### Results for crystals that contain cobalt: density, volume per atom and degree of spin polarisation near the Fermi level

Calculations with optB86b-vdW in VASP provided the density, volume per atom and degree of spin polarisation near the Fermi level of 18 crystals that contain cobalt, which are listed in the table below.

```
crystal,structure,density (g/cm³),volume per atom (Å³),degree of spin polarisation (%)
Mn3GaCo3Ge,P4mm,8.609,11.669,6.53
InCoAgPd,P3m1,10.021,16.075,50.60
CoAg,WC type,9.818,14.105,73.30
FeCo2Pt,P2/m,12.472,12.275,61.04
CdCo,WC type,9.341,15.231,75.27
Cr2TlCo,Heusler,10.145,15.031,51.50
Ta2CoRu,P4/mmm,14.519,14.922,13.96
CoCu,WC type,9.107,11.167,67.51
FeCoNi2,Pmm2,8.925,10.799,67.30
CoPt,WC type,15.786,13.360,64.30
Nb2CoRu,P4/mmm,9.512,15.093,8.62
Cr2GaCo,Heusler,7.818,12.353,32.44
Fe2Co,Fmmm,8.445,11.184,35.66
MgCo,WC type,4.916,14.058,64.08
Co2SiGe,P2_1/m,7.346,12.353,10.96
MnFeCo6,P4/mmm,9.157,10.526,6.06
FeCo2Pd,P2/m,9.624,12.084,68.75
ZnCo,WC type,8.674,11.899,62.21
```

Within this set, the density does not follow the degree of spin polarisation near the Fermi level in any clear way. CoPt and MgCo differ little in degree of spin polarisation near the Fermi level (64.30 % and 64.08 %) but markedly in density (15.786 g/cm³ and 4.916 g/cm³). Among these crystals, CdCo has the highest degree of spin polarisation near the Fermi level, at 75.27 %, and MnFeCo6 the lowest, at 6.06 %.